The table below lists the shear modulus, bulk modulus and density of 12 elemental crystals, calculated with PET-MAD-S 1.6 in UPET.

| crystal | structure | shear modulus (GPa) | bulk modulus (GPa) | density (g/cm³) |
|---|---|---|---|---|
| Rh | fcc | 147.4 | 238.3 | 12.43 |
| Ru | hcp | 153.3 | 263.1 | 12.42 |
| Pd | P6_3/mmc | 39.9 | 171.3 | 11.83 |
| Pb | hcp | 5.5 | 41.6 | 10.99 |
| Lu | fcc | 13.7 | 43.7 | 10.28 |
| Nb | Fd-3m | 44.3 | 151.3 | 8.28 |
| Sb | Pm-3m | 25.9 | 52.8 | 6.91 |
| Sn | Pm-3m | 24.9 | 45.0 | 6.88 |
| Sb | R-3m | 21.6 | 34.0 | 6.38 |
| As | Pm-3m | 27.8 | 72.8 | 6.23 |
| Te | P3_121 | 8.1 | 17.7 | 5.80 |
| Mg | bcc | 16.7 | 37.3 | 1.79 |

Crystals with a higher density tend to have a higher bulk modulus as well, although the relation is not strict. Against this tendency, Pb has a higher density than As (10.99 g/cm³ and 6.23 g/cm³) but a lower bulk modulus (41.6 GPa and 72.8 GPa). Of all crystals listed, Rh shows the highest density (12.43 g/cm³). At the other end of the range stands Mg, with 1.79 g/cm³.